The table lists density, lattice parameter b and mean nearest-neighbour distance for 6 crystals of space group Cmmm that contain hydrogen, all calculated with r2SCAN in the unnamed plane-wave code.

| crystal | density (g/cm³) | b (Å) | mean nearest-neighbour distance (Å) |
|---|---|---|---|
| Zn2NiH4 | 5.75 | 6.46 | 1.672 |
| Ca2NiH4 | 2.75 | 7.09 | 1.824 |
| FeNiH4 | 4.89 | 5.61 | 1.653 |
| Mg2NiH4 | 2.89 | 6.40 | 1.717 |
| CuBiH4 | 6.78 | 7.14 | 1.758 |
| Cd2NiH4 | 6.65 | 6.97 | 1.734 |

There is a general tendency here for a larger mean nearest-neighbour distance to go with a larger lattice parameter b. The trend fails for Ca2NiH4 and CuBiH4. Although the mean nearest-neighbour distance of Ca2NiH4 is larger (1.824 Å, against 1.758 Å), its lattice parameter b is smaller, at 7.09 Å against 7.14 Å. The largest lattice parameter b in the table is that of CuBiH4 (7.14 Å), the smallest that of FeNiH4 (5.61 Å).